For this exercise I calculated the formation energy, density and mean nearest-neighbour distance of 12 crystals of three elements with SevenNet-l3i5, running SevenNet, and collected the results in the table below. The mean atomic mass in the table is not a result of the calculations. It follows from the formula alone.

| crystal | formation energy (eV/atom) | density (g/cm³) | mean atomic mass (u) | mean nearest-neighbour distance (Å) |
|---|---|---|---|---|
| FeNi2Pt (P-6m2) | 0.031 | 12.15 | 92.08 | 2.496 |
| SrMg2Sb2 (P-3m1) | -0.743 | 4.09 | 75.95 | 2.998 |
| YFeCo (Imma) | -0.196 | 7.00 | 67.89 | 2.695 |
| Co6Si5Ge (Pmm2) | -0.418 | 6.90 | 47.22 | 2.328 |
| Nb2VN3 (C2/m) | -0.933 | 7.50 | 46.46 | 2.079 |
| ZrSO (P2_13) | -2.457 | 4.82 | 46.43 | 2.273 |
| Ti3Al4Ni2 (C222) | -0.294 | 4.49 | 40.99 | 2.615 |
| TiRu3O8 (P2/m) | -1.479 | 6.17 | 39.92 | 1.960 |
| ScAgF4 (R-3m) | -2.945 | 4.57 | 38.14 | 2.184 |
| KNbF6 (P4_2/mcm) | -3.146 | 2.85 | 30.75 | 2.031 |
| Mg3ZnF8 (C2/m) | -3.269 | 3.48 | 24.19 | 2.016 |
| SiCO4 (I4_1md) | -1.820 | 2.95 | 17.35 | 1.421 |

No crystal in the table has a density above that of FeNi2Pt (12.15 g/cm³) or below that of KNbF6 (2.85 g/cm³). Crystals with a higher mean atomic mass mostly have a higher density as well.

Not every pair fits. The density of SrMg2Sb2 is lower than that of TiRu3O8 (4.09 g/cm³ against 6.17 g/cm³), although the mean atomic mass of SrMg2Sb2 is higher (75.95 u against 39.92 u). I find SrMg2Sb2 less dense than TiRu3O8, although its atoms are heavier. The explanation is the volume per atom, 30.87 Å³ for SrMg2Sb2 and 10.74 Å³ for TiRu3O8. With density being mass over volume per atom, nothing else is needed.